## Calculated change in volume per atom, substitution energy, maximum gap near the Fermi level and distance to the site's neighbours for point defects in crystals that contain molybdenum

The data set contains 9 point defects in crystals that contain molybdenum. For each, the change in volume per atom, substitution energy, maximum gap near the Fermi level and distance to the site's neighbours were calculated with PBE+D3(BJ), using GPAW 26.7.0.

| crystal | crystal structure | defect | change in volume (%) | substitution energy (eV) | max. gap near the Fermi level (eV) | mean distance to neighbours (Å) |
|---|---|---|---|---|---|---|
| Mo4Se7S | P3m1 | Cl-doped, cell of 36 atoms | -0.7 | 0.65 | 0.6 | 2.48 |
| WMoSe3S | P3m1 | As-doped, −2% biaxial strain in the (0001) plane, cell of 24 atoms | -1.3 | 1.52 | 0.6 | 2.55 |
| WMoSe2S2 | P-6m2 | Br-doped, cell of 24 atoms | 1.1 | 1.91 | 0.5 | 2.65 |
| W3MoSe4S4 | P-6m2 | P-doped, cell of 36 atoms | -1.0 | 1.28 | 0.4 | 2.41 |
| MoS2 | P6_3/mmc | Cl-doped, +1.5% biaxial strain in the (0001) plane, cell of 24 atoms | 0.0 | 1.19 | 0.4 | 2.52 |
| WMoSeS3 | Pm | Br-doped, cell of 24 atoms | 0.1 | 1.05 | 0.6 | 2.63 |
| Mo2TeSe2S | P3m1 | P-doped, cell of 24 atoms | -2.1 | 0.21 | 0.3 | 2.45 |
| MoSeS | P6_3mc | I-doped, +1.5% biaxial strain in the (0001) plane, cell of 24 atoms | 2.5 | 1.76 | 0.4 | 2.77 |
| WMoS4 | R3m | As-doped, +1% biaxial strain in the (0001) plane, cell of 24 atoms | -1.7 | 2.04 | 0.2 | 2.54 |

Within the table, the change in volume per atom is largest for I-doped MoSeS, at 2.5 %, and smallest for P-doped Mo2TeSe2S, at -2.1 %. As a tendency, the distance to the site's neighbours is larger for crystals whose change in volume per atom is larger. Cl-doped Mo4Se7S and As-doped WMoSe3S run against the tendency: with a change in volume per atom of -0.7 % against -1.3 %, Cl-doped Mo4Se7S has the larger change in volume per atom, whereas its distance to the site's neighbours, 2.48 Å against 2.55 Å, is smaller.